Using GPAW 26.7.0 with PBE+D3(BJ), we calculated the formation energy and volume per atom of 10 crystals of space group P3m1 that contain sulfur, and the results are collected in the table. Unlike the other columns, the mean atomic mass comes directly from the formula, not from calculation.

| crystal | formation energy (eV/atom) | mean atomic mass (u) | volume per atom (Å³) |
|---|---|---|---|
| Sn5Te4Se5S | -0.2502 | 102.1 | 26.93 |
| TaSn2Se3S3 | -0.5781 | 83.5 | 22.45 |
| Hf3Ta2Se4S6 | -1.3016 | 93.7 | 21.30 |
| Nb2TeSeS2 | -0.8994 | 76.1 | 20.70 |
| Ti2Pt2Se7S | -0.7534 | 89.2 | 20.38 |
| Nb2Mo2Se5S3 | -0.8690 | 72.4 | 19.47 |
| ReMo3Se7S | -0.5738 | 88.2 | 19.17 |
| TiVSeS3 | -1.0375 | 45.7 | 18.08 |
| NbW2MoS8 | -1.0226 | 67.8 | 17.62 |
| VReSe2S2 | -0.5799 | 76.5 | 17.43 |

In general, a larger volume per atom goes with a higher mean atomic mass in this table. Consider Nb2TeSeS2 and ReMo3Se7S. Although the volume per atom of Nb2TeSeS2 is larger (20.70 Å³ against 19.17 Å³), its mean atomic mass is lower: 76.1 u against 88.2 u. The comparison of TaSn2Se3S3 with Ti2Pt2Se7S runs against the tendency too: volume per atom is 22.45 Å³ for TaSn2Se3S3 and 20.38 Å³ for Ti2Pt2Se7S, so TaSn2Se3S3 has the larger volume per atom, but mean atomic mass is 83.5 u for TaSn2Se3S3 and 89.2 u for Ti2Pt2Se7S, which makes it lower for TaSn2Se3S3. Among all entries, Sn5Te4Se5S shows the largest volume per atom (26.93 Å³) and VReSe2S2 the smallest (17.43 Å³).